### Lithium-doped crystals that contain tin: substitution energy, density of states near the Fermi level and change in volume per atom

The table lists 6 lithium-doped crystals that contain tin. For each crystal it gives the substitution energy, density of states near the Fermi level and change in volume per atom. All values were calculated with PBEsol in the unnamed code.

| crystal | crystal structure | defect | substitution energy (eV) | DOS within 0.4 eV of the Fermi level (states/eV per atom) | change in volume (%) |
|---|---|---|---|---|---|
| Ni4CuAuSn2 | R-3m | Li-doped, cell of 32 atoms | −0.630 | 0.5 | 0.43 |
| Cu5AgSn2 | Pmm2 | Li-doped, cell of 32 atoms | −0.710 | 0.3 | −0.80 |
| CuAuSn2 | P3m1 | Li-doped, cell of 36 atoms | −0.362 | 0.3 | 0.30 |
| CuAg5Sn2 | Pm | Li-doped, cell of 32 atoms | −0.760 | 0.3 | −0.49 |
| In2AuSn2 | C222 | Li-doped, cell of 30 atoms | 0.347 | 0.4 | −0.18 |
| In2Ag9Sn | P2/m | Li-doped, cell of 24 atoms | −0.695 | 0.3 | −0.43 |

Crystals with a larger change in volume per atom mostly have a higher substitution energy as well. This is a tendency, not a strict rule. Li-doped Ni4CuAuSn2 and Li-doped In2AuSn2 go against this tendency. Li-doped Ni4CuAuSn2 has the larger change in volume per atom, 0.43 % against −0.18 %. Yet its substitution energy is lower, −0.630 eV against 0.347 eV.

Each defect is neutral. Its energy assumes that atoms come from or go to the pure elements.